Calculations with PBE+U in VASP gave the maximum atomic spin moment and volume per atom listed here for 15 crystals of space group Im-3m that contain nickel.

```
crystal      max. spin moment of an atom (μB)  volume per atom (Å³)
Gd3Al2Ni6                                 7.0                  16.4
Gd3Ga2Ni6                                 7.0                  16.3
Gd3Ni6Pb2                                 7.0                  18.2
Gd4Ga12Ni                                 6.9                  19.0
Gd3Ni6Si2                                 6.9                  15.6
Gd4Ga6NiSi6                               6.9                  18.3
Eu3Ga2Ni6                                 6.7                  17.1
Eu3Al2Ni6                                 6.7                  17.2
Eu3Ni6Si2                                 6.7                  16.5
K4Fe3NiF12                                3.8                  14.4
Cs4Co3NiF12                               2.8                  15.6
K4ZnNi3F12                                1.8                  13.6
K4MgNi3F12                                1.8                  13.4
K4NiCu3F12                                1.8                  13.6
Ni3PF12                                   1.7                  13.9
```

At 19.0 Å³, the volume per atom of Gd4Ga12Ni is the largest in the table. The smallest is that of K4MgNi3F12, at 13.4 Å³. Across the table, the volume per atom tends to be larger in crystals whose maximum atomic spin moment is larger. Gd3Ga2Ni6 and Eu3Al2Ni6 go against this tendency. The maximum atomic spin moment of Gd3Ga2Ni6 is larger (7.0 μB against 6.7 μB), yet its volume per atom is smaller: 16.3 Å³ against 17.2 Å³.